The table below holds the ionisation energy, mean nearest-neighbour distance and minimum direct gap of 7 films with (0001) faces, obtained from PBE calculations performed in CP2K.

```
crystal,crystal structure,film,ionisation energy (eV),mean nearest-neighbour distance (Å),minimum direct gap (eV)
SiO2(0001),P3_221,10.9 Å,8.5,1.6034,4.0
GeO2(0001),P3_221,7.6 Å,8.3,1.7746,2.6
Al2O3(0001),R-3c,13.0 Å,6.6,1.8274,5.0
In2O3(0001),R-3c,9.7 Å,6.5,2.1157,1.3
Al2Rh4S9(0001),–,"8 Å, Al at the surface",6.0,2.3331,1.2
Rh4Ir2S9(0001),–,"8 Å, Ir at the surface",5.2,2.2806,0.4
Al2GaBiO6(0001),–,"9 Å, Bi at the surface",4.3,1.9145,3.7
```

At the extremes of minimum direct gap lie Al2O3(0001), with 5.0 eV, and Rh4Ir2S9(0001), with 0.4 eV. A larger mean nearest-neighbour distance mostly goes with a smaller minimum direct gap. The trend does not hold for Al2O3(0001) and SiO2(0001). Although the mean nearest-neighbour distance of Al2O3(0001) is larger (1.8274 Å versus 1.6034 Å), its minimum direct gap, 5.0 eV, is larger than that of SiO2(0001), 4.0 eV.